For 8 crystals of space group P-4m2, the table lists elastic constant C11, maximum zone-centre phonon frequency without LO shift, c-axis Drude plasma energy and elastic constant C44. These are calculated values, obtained with PBEsol in the unnamed plane-wave code.

```
crystal,C11 (GPa),"max. phonon at Γ, no LO shift (cm⁻¹)",c-axis Drude plasma energy (eV),C44 (GPa)
TaNbC2,333.5,718.63,5.5,80
VWC2,320.1,716.25,4.8,51
WGeC2,292.9,667.38,5.2,76
Zr2AlSb3,176.8,289.08,1.6,64
Zr2GaSb3,178.6,205.68,1.8,66
In2Ni2SnSb,135.4,191.04,4.1,33
In2Cu2SnSb,93.8,161.87,6.7,11
In2Ag2SnSb,73.1,142.79,6.5,2
```

TaNbC2 has the highest elastic constant C44 in the table, at 80 GPa, and In2Ag2SnSb the lowest, at 2 GPa. The table suggests that the elastic constant C11 tends to be higher in crystals whose elastic constant C44 is higher, at least as a rule. Zr2GaSb3 has a higher elastic constant C44 than VWC2 (66 GPa against 51 GPa), but its elastic constant C11, 178.6 GPa, is lower than that of VWC2, 320.1 GPa.